## Crystals of three elements and their calculated mean nearest-neighbour distance and formation energy

The table lists the mean nearest-neighbour distance and formation energy of 16 crystals of three elements, all calculated with SevenNet-l3i5 in SevenNet 0.13.0.

| crystal | structure | mean nearest-neighbour distance (Å) | formation energy (eV/atom) |
|---|---|---|---|
| Sc6NiTe2 | P-62m | 2.8567 | -0.70 |
| NbAl10W | P312 | 2.7663 | -0.21 |
| MgAg4Ge | P-6m2 | 2.7536 | -0.01 |
| Ti2PtRh | P4/mmm | 2.7313 | -0.83 |
| GaIn2As3 | P3m1 | 2.5878 | -0.25 |
| In2PF | P4/nmm | 2.5674 | -0.86 |
| NiPt4Ge5 | P3m1 | 2.5007 | -0.35 |
| Co3PdSi4 | R3 | 2.3420 | -0.53 |
| HfPbO3 | Imma | 2.2046 | -2.57 |
| In2Pb2O5 | Ima2 | 2.1904 | -1.27 |
| ZnCd5O6 | P31m | 2.1335 | -1.08 |
| BaCu2O2 | I4_1/amd | 2.0108 | -1.34 |
| CrWN2 | I4mm | 2.0095 | -0.14 |
| Zr3GeO8 | Amm2 | 1.9797 | -2.78 |
| LaAsO4 | Cmc2_1 | 1.9127 | -2.21 |
| Mg2SiO4 | Pbam | 1.8860 | -2.64 |

As the formation energy goes up, the mean nearest-neighbour distance mostly goes up with it. Compare CrWN2 and In2PF. The formation energy of CrWN2 is higher (-0.14 eV/atom against -0.86 eV/atom), but its mean nearest-neighbour distance is smaller (2.0095 Å against 2.5674 Å).

The formation energy spans from Zr3GeO8, at -2.78 eV/atom, to MgAg4Ge, at -0.01 eV/atom. The 7 crystals that contain oxygen have a mean formation energy of -1.98 eV/atom. For the others it is -0.43 eV/atom.